Using VASP 6.6.1 at the PBE level, we calculated the maximum atomic spin moment, mean nearest-neighbour distance and density of states near the Fermi level of 7 sheets that contain manganese. The results are tabulated below.

```
crystal,max. spin moment of an atom (μB),mean nearest-neighbour distance (Å),DOS within 0.2 eV of the Fermi level (states/eV per atom)
MnTe,1.67,2.564,0.6
MnAlGaS4,3.97,2.320,0.2
MnS,1.34,2.244,0.6
MnAlGaTe4,4.04,2.677,0.3
MnInBiTe4,4.17,2.941,0.2
Mn2BiPS6,3.69,2.286,0.4
MnSe,1.52,2.381,0.5
```

The density of states near the Fermi level and the maximum atomic spin moment broadly move in opposite directions: crystals with a higher density of states near the Fermi level mostly show a smaller maximum atomic spin moment. MnTe and MnSe go against this tendency. MnTe has the higher density of states near the Fermi level (0.6 states/eV per atom against 0.5 states/eV per atom), yet its maximum atomic spin moment is larger (1.67 μB against 1.52 μB).